Crystals of space group P3m1: band gaps

This brief covers 11 crystals of space group P3m1. Their band gaps, as listed in the table, were calculated with revPBE in FLEUR. The structures used here are those obtained from an earlier relaxation with PBE. Unlike the other columns, the mean atomic mass is determined by the formula alone. Band gaps from revPBE are, as a rule, smaller than the measured ones.

```
crystal   band gap (eV)  mean atomic mass (u)
AlGaBN3           3.004                    25
Cd2TeSe           0.280                   108
Al5GaAs6          1.253                    55
EuZn2AsP          0.000                    78
WMo7N8            0.000                    60
Hg2TeSe           0.000                   152
LuYO3             4.273                    62
TaV4CN4           0.000                    45
Sr3SiSe           0.628                    74
Al3NiCu           0.000                    41
Zn2TeSe           0.550                    84
```

Comparing mean atomic mass with band gap across the table reveals no clear trend. The group series Zn2TeSe 0.550 eV, Cd2TeSe 0.280 eV, Hg2TeSe 0.000 eV shows a steady decrease in band gap from each member to the next.